## Formation energy and net spin moment per atom computed for crystals that contain sulfur

Calculations with PBE in VASP 6.6.1 gave the formation energy and net spin moment per atom of the 15 crystals that contain sulfur listed here. The column of mean atomic masses was obtained from the formulas, not from the calculations.

| crystal | mean atomic mass (u) | formation energy (eV/atom) | net moment per atom (μB) |
|---|---|---|---|
| Zn2Cr3AlS8 (R-3m) | 40.73 | -0.827 | 0.643 |
| CuSO4 (Pmn2_1) | 26.60 | -1.006 | 0.151 |
| Co4S5F3 (Imm2) | 37.75 | -0.652 | 0.444 |
| NiS (rock salt) | 45.38 | -0.213 | 0.000 |
| MnCrSO (Pm) | 38.75 | -0.897 | 0.022 |
| Mn3ZnSe3S (Pm) | 62.40 | -0.483 | 1.874 |
| MnCu2SiS4 (Pmn2_1) | 42.29 | -0.512 | 0.625 |
| NaNbCrS4 (P2/m) | 42.30 | -0.968 | 0.356 |
| MnZnS2 (P-3m1) | 46.11 | -0.486 | 1.248 |
| VS2 (I-42d) | 38.35 | -0.617 | 0.333 |
| Li2Cu2MoS4 (I-42m) | 40.57 | -0.527 | 0.221 |
| Mn2ZnS4 (spinel) | 43.36 | -0.604 | 0.575 |
| Cs4MnCoS4 (I222) | 77.38 | -0.856 | 0.800 |
| Cr2CuS4 (C2/m) | 42.25 | -0.504 | 0.350 |
| KCrSeS (R3m) | 50.53 | -0.877 | 0.750 |

- Of the crystals listed, Mn3ZnSe3S had the largest net spin moment per atom, 1.874 μB, and NiS had the smallest net spin moment per atom, 0.000 μB.
- The crystals with the higher mean atomic mass generally also had the larger net spin moment per atom.
- Not every crystal followed this tendency. NiS, with a mean atomic mass of 45.38 u, had a higher mean atomic mass than Co4S5F3 (37.75 u), yet its net spin moment per atom of 0.000 μB was smaller than the 0.444 μB of Co4S5F3.
- Although the mean atomic mass of NiS (45.38 u) was close to that of MnZnS2 (46.11 u), the net spin moment per atom differed markedly between them, 0.000 μB against 1.248 μB.
- Taken separately, the 4 crystals that contain zinc averaged 1.085 μB in net spin moment per atom, while the others averaged 0.368 μB.

Calculations of this kind did not show whether all of these crystals can be made, and some of them exist only on paper.